### Table of density, elastic constant C11 and volume per atom for crystals of four elements

For 9 crystals of four elements, the density, elastic constant C11 and volume per atom were calculated with SevenNet-0, using SevenNet 0.13.0, and are given in the following table.

```
crystal     structure  density (g/cm³)  C11 (GPa)  volume per atom (Å³)
K5AuSeC           R3m             2.41         17                  41.7
MgMn5Se3S3       P3m1             3.57         71                  24.5
MnInAsSe          R3m             4.81         74                  27.9
Zr2NbSiO8         I-4             5.42        189                  11.0
K2TiWO6        P4/mmm             5.33        382                  12.6
Ga5Sb2As2P        R3m             5.05         78                  25.4
Nb4BP2C         P-3m1             6.66        270                  14.2
La3Si2N3O4      I-4m2             6.66        293                  12.0
Fe2RuBiO6          R3             7.11        179                  12.1
```

The highest elastic constant C11 in the table belongs to K2TiWO6, with 382 GPa, and the lowest to K5AuSeC, with 17 GPa. Crystals with a larger volume per atom tend to have a lower elastic constant C11. The tendency does not hold for K2TiWO6 and Zr2NbSiO8. With a volume per atom of 12.6 Å³, K2TiWO6 exceeds Zr2NbSiO8 (11.0 Å³), but the elastic constant C11 of K2TiWO6, 382 GPa, is higher than that of Zr2NbSiO8, 189 GPa. A mean elastic constant C11 of 54 GPa is found for the 3 crystals that contain selenium, and one of 232 GPa for the rest.